This entry collects calculated values of the band gap, electron affinity and ionisation energy for 17 films that contain caesium. All calculations were carried out in Quantum ESPRESSO 7.5 at the PBEsol level.

| crystal | crystal structure | film | band gap (eV) | electron affinity (eV) | ionisation energy (eV) |
|---|---|---|---|---|---|
| Cs3HF2(001) | Immm | 19.2 Å | 2.223 | 0.66 | 2.88 |
| Cs5Cl3F2(110) | – | 14 Å, F at the surface | 3.679 | 0.72 | 4.39 |
| Cs2IF(100) | P4/mbm | 13.1 Å | 2.651 | 0.83 | 3.48 |
| CsCl(001) | rock salt | 3.5 Å | 4.535 | 1.16 | 5.70 |
| Cs5Br2Cl3(110) | – | 14 Å, Br at the surface | 4.117 | 1.17 | 5.28 |
| CsBr(110) | CsCl type | 15.0 Å | 3.986 | 1.25 | 5.24 |
| CsRbCl2(10-10) | P-3m1 | 4.0 Å | 4.576 | 1.46 | 6.04 |
| Cs2BrClO6(010) | Cm | 9.6 Å | 4.245 | 2.24 | 6.48 |
| CsSrBr3(100) | Pnma | 16.8 Å | 4.119 | 2.53 | 6.65 |
| Cs2S3(100) | Cmc2_1 | 7.6 Å | 1.719 | 2.56 | 4.28 |
| CsInTe3(010) | P2_1/c | 6.6 Å | 1.580 | 2.92 | 4.50 |
| CsInSe3(010) | P2_1/c | 11.8 Å | 1.604 | 3.11 | 4.71 |
| Cs2ZrI6(111) | Fm-3m | 6.7 Å | 1.948 | 3.77 | 5.71 |
| Cs2InAgF6(110) | Fm-3m | 9.6 Å | 2.138 | 3.95 | 6.09 |
| CsTlP2S6(100) | Imm2 | 10.6 Å | 1.626 | 4.11 | 5.73 |
| Cs2SnBrCl5(100) | I4mm | 14.8 Å | 2.309 | 4.70 | 7.00 |
| Cs2NiF6(110) | Fm-3m | 12.5 Å | 1.484 | 5.89 | 7.38 |

A tendency can be seen for the electron affinity to be larger in those crystals whose ionisation energy is higher. One departure from this pattern concerns CsCl(001) and Cs2S3(100). The ionisation energy of CsCl(001) is higher (5.70 eV against 4.28 eV), while its electron affinity is smaller (1.16 eV against 2.56 eV).